**Data set on crystals of space group C2: volume per atom, band gap and effective electron mass**

In the table, 13 crystals of space group C2 are listed together with their volume per atom, band gap and effective electron mass, obtained from PBE calculations performed in the unnamed code.

| crystal | volume per atom (Å³) | band gap (eV) | electron mass (mₑ) |
|---|---|---|---|
| YAl4GaN6 | 9.8 | 2.950 | 0.288 |
| CdSi2SnO7 | 12.3 | 2.638 | 0.358 |
| MgSi2GeO7 | 10.6 | 3.726 | 0.433 |
| ZnHg2Te3 | 31.8 | 0.643 | 0.233 |
| AlIn7As2P6 | 26.4 | 0.449 | 0.039 |
| ScInSi2O7 | 12.1 | 3.496 | 0.532 |
| Hf2GeO6 | 21.2 | 4.319 | 0.629 |
| Si2GeCO8 | 12.4 | 4.508 | 0.631 |
| Si3Se2O4 | 18.2 | 2.509 | 0.455 |
| Y3ScAl2N6 | 12.3 | 0.688 | 0.307 |
| YSc2Al2GaN6 | 10.9 | 1.158 | 0.422 |
| SiO2 | 17.5 | 5.649 | 0.582 |
| Na3LiAl4O8 | 12.5 | 3.802 | 0.440 |

- Of the crystals listed, ZnHg2Te3 has the largest volume per atom, 31.8 Å³, and YAl4GaN6 has the smallest volume per atom, 9.8 Å³.
- When the volume per atom is compared with the band gap across the table, no systematic trend emerges.
- For the subset of 3 crystals that contain yttrium, the average volume per atom amounts to 11.0 Å³, whereas the other crystals average 17.5 Å³.

It should be kept in mind that PBE usually underestimates band gaps relative to measured values.